**Table of ionisation energy and surface energy for films that contain sulfur**

Below are the ionisation energy and surface energy of 11 films that contain sulfur. These were computed, not measured. We used PBEsol as run in GPAW 26.7.0.

| crystal | crystal structure | film | ionisation energy (eV) | surface energy (J/m²) |
|---|---|---|---|---|
| Rb2S(010) | Pnma | 5.0 Å | 2.2 | 0.2 |
| KHS(010) | P2_1/m | 7.3 Å | 4.8 | 0.2 |
| LiCuS(101) | P4_2/mmc | 9.5 Å | 3.5 | 0.3 |
| Cd5TeSe2S2(100) | Imm2 | 8.6 Å | 5.7 | 0.3 |
| ZnCdSeS(11-20) | R3m | 4.1 Å | 5.9 | 0.3 |
| CdSO4(100) | Pmn2_1 | 13.0 Å | 7.7 | 0.4 |
| Ge2SnS3(11-20) | P3m1 | 5.8 Å | 4.5 | 0.4 |
| Al3GaS6(010) | Cm | 3.6 Å | 5.6 | 0.5 |
| ZnS(110) | zinc blende | 9.5 Å | 6.0 | 0.5 |
| HfSnS4(100) | P2_1 | 18.6 Å | 6.5 | 0.6 |
| GeS2(110) | I-42d | 13.8 Å | 6.6 | 0.6 |

We saw a tendency in the table. Where the ionisation energy was higher, the surface energy was mostly higher too. Cd5TeSe2S2(100) went against this. Its ionisation energy was higher than that of Ge2SnS3(11-20) (5.7 eV against 4.5 eV). Yet its surface energy was lower: 0.3 J/m² against 0.4 J/m². Likewise, KHS(010) did not follow the pattern when set against LiCuS(101). Its ionisation energy was higher: 4.8 eV compared with 3.5 eV. Its surface energy was nevertheless lower: 0.2 J/m² compared with 0.3 J/m².